Using GPAW at the PW91 level, the band gap, lattice parameter b, density and lattice parameter a were obtained for 7 crystals of space group C222. They are listed below.

| crystal | band gap (eV) | b (Å) | density (g/cm³) | a (Å) |
|---|---|---|---|---|
| Si2CO6 | 5.9 | 8.19 | 2.5 | 4.93 |
| HfSi2O6 | 5.0 | 9.93 | 3.5 | 5.23 |
| TiSi2O6 | 4.1 | 9.50 | 2.3 | 5.20 |
| TiMo2Si6 | 0.0 | 8.12 | 5.5 | 4.71 |
| TiNb2Si6 | 0.0 | 8.32 | 5.1 | 4.78 |
| TiTa2Si6 | 0.0 | 8.31 | 7.3 | 4.78 |
| TiV2Si6 | 0.0 | 8.02 | 4.4 | 4.65 |

There is a general tendency for the band gap to decrease as the density increases. Si2CO6 and TiSi2O6 go against this: Si2CO6 has the higher density (2.5 g/cm³ against 2.3 g/cm³), yet its band gap is larger (5.9 eV against 4.1 eV). Volumes from PW91 tend to be slightly larger than measured ones, which makes the densities slightly too low.